For 17 crystals of space group P3m1 that contain yttrium, we calculated band gaps with r2SCAN, using VASP. The results are given in the following table. The mean atomic mass requires no calculation of the crystal. It is obtained from the formula alone.

```
crystal	mean atomic mass (u)	band gap (eV)
LaY	113.9	0.00
YAgTe2	113.0	1.38
La2LuYO6	63.8	3.89
La2LuY3O9	57.6	4.56
YNbN2	52.5	0.00
YScIn2N4	52.4	1.16
LaY3O6	50.2	4.50
YSc3In4N8	49.7	1.33
La2YAlO6	49.0	3.34
Lu2YSc3O9	47.8	3.84
La2Y2Al2O9	43.6	2.51
Y2AlGaN4	41.3	1.85
YGaBN3	35.2	1.97
YScAlN3	33.8	0.73
YAlO3	32.8	3.51
YScTi2O6	32.6	0.00
Y2ScAl3N6	32.3	2.82
```

No clear connection between the mean atomic mass and the band gap can be seen in these data. The mean atomic mass is almost equal for YScTi2O6 (32.6 u) and Y2ScAl3N6 (32.3 u), whereas the band gap is 0.00 eV for the former and 2.82 eV for the latter. If the table is split into the 3 crystals that contain lutetium and the remainder, the mean band gap is 4.10 eV in the first group and 1.79 eV in the second.